# Formation energy, density of states near the Fermi level and volume per atom of crystals of space group P-3m1 from calculation

Calculations with PBE+D3(BJ) in GPAW supplied the formation energy, density of states near the Fermi level and volume per atom shown here for 9 crystals of space group P-3m1.

| crystal | formation energy (eV/atom) | DOS within 0.2 eV of the Fermi level (states/eV per atom) | volume per atom (Å³) |
|---|---|---|---|
| Mn2Sb2Te5 | -0.1107 | 0.298 | 27.29 |
| Zn2Ga2Te5 | -0.1897 | 0.404 | 24.28 |
| GeSeS | -0.2573 | 0.201 | 20.78 |
| PtSnTe4 | -0.2738 | 0.461 | 26.89 |
| VSnSe4 | -0.4453 | 0.435 | 22.34 |
| VPtSe4 | -0.4743 | 0.439 | 20.02 |
| TiPt2Se6 | -0.6006 | 0.277 | 20.47 |
| NbTeS | -0.8042 | 0.624 | 21.89 |
| TaSnS4 | -0.8137 | 0.317 | 20.43 |

Among all entries, Mn2Sb2Te5 shows the highest formation energy (-0.1107 eV/atom) and TaSnS4 the lowest (-0.8137 eV/atom). In general, a higher formation energy goes with a larger volume per atom in this table.

For GeSeS (formation energy -0.2573 eV/atom, volume per atom 20.78 Å³) and VSnSe4 (formation energy -0.4453 eV/atom, volume per atom 22.34 Å³), the tendency fails: the higher formation energy belongs to GeSeS, yet its volume per atom is smaller. The 3 crystals that contain sulfur have a mean formation energy of -0.6251 eV/atom, the others one of -0.3491 eV/atom.